Crystals that contain vanadium: net spin moments per atom

We calculated the net spin moments per atom of 11 crystals that contain vanadium with HSE06, using the unnamed plane-wave code, and collected the results in the table. You can get the mean atomic mass from the formula alone, without any calculation of the crystal.

| crystal | structure | net moment per atom (μB) | mean atomic mass (u) |
|---|---|---|---|
| Hf3VCo4 | Im-3m | 0.7 | 102.77 |
| HfVCo2 | P4/mmm | 0.8 | 86.82 |
| Hf3VN4 | Pmmm | 0.3 | 80.31 |
| VRh | CsCl type | 1.0 | 76.93 |
| V6AlSn | Pm-3 | 0.3 | 56.42 |
| VSnO2 | R-3m | 0.5 | 50.41 |
| V2Zn3Al3 | C222 | 0.4 | 47.37 |
| V2CoNi2Si4 | P3m1 | 0.3 | 43.39 |
| HfVF6 | Fm-3m | 0.4 | 42.93 |
| TiVO4 | Pmn2_1 | 0.2 | 27.13 |
| TiVO4 | Pnc2 | 0.2 | 27.13 |

Crystals with a larger net spin moment per atom mostly have a higher mean atomic mass as well. An exception is VSnO2: its net spin moment per atom is larger than that of Hf3VN4 (0.5 μB against 0.3 μB), yet its mean atomic mass is lower (50.41 u against 80.31 u). Take the 3 crystals that contain oxygen. Their mean net spin moment per atom is 0.3 μB, against 0.5 μB for the others.